Listed below are the density of states near the Fermi level and formation energy of 11 crystals that contain hafnium, as calculated with PBEsol in Quantum ESPRESSO. Unlike the other quantities, the mean atomic mass was not calculated but derived from the formula.

```
crystal     structure  DOS within 0.2 eV of the Fermi level (states/eV per atom)  formation energy (eV/atom)  mean atomic mass (u)
Zr3HfN4          R-3m                                                       0.32                      -1.971                    64
Zr2Hf3N5         C2/m                                                       0.32                      -1.968                    79
ZrHf2CN2         I4mm                                                       0.24                      -1.686                    81
HfTiV2N4         P2/m                                                       0.51                      -1.548                    48
HfTi2MoN4      P4/mmm                                                       0.49                      -1.532                    53
HfV3N4         P4/mmm                                                       0.81                      -1.316                    48
ScHfSi       P6_3/mmc                                                       0.97                      -0.554                    84
HfTiGe2          Pmma                                                       0.48                      -0.526                    93
Hf2TiTaSi4       Pmmm                                                       0.53                      -0.481                    87
HfVRe            Imma                                                       0.51                      -0.409                   139
Hf3Nb2           P3m1                                                       1.34                       0.201                   144
```

The density of states near the Fermi level is highest for Hf3Nb2 (1.34 states/eV per atom) and lowest for ZrHf2CN2 (0.24 states/eV per atom). In most cases, the formation energy is higher where the density of states near the Fermi level is higher. An exception to this tendency is provided by ScHfSi and HfVRe: ScHfSi has the higher density of states near the Fermi level of the two (0.97 states/eV per atom against 0.51 states/eV per atom), yet its formation energy (-0.554 eV/atom) is lower than that of HfVRe (-0.409 eV/atom).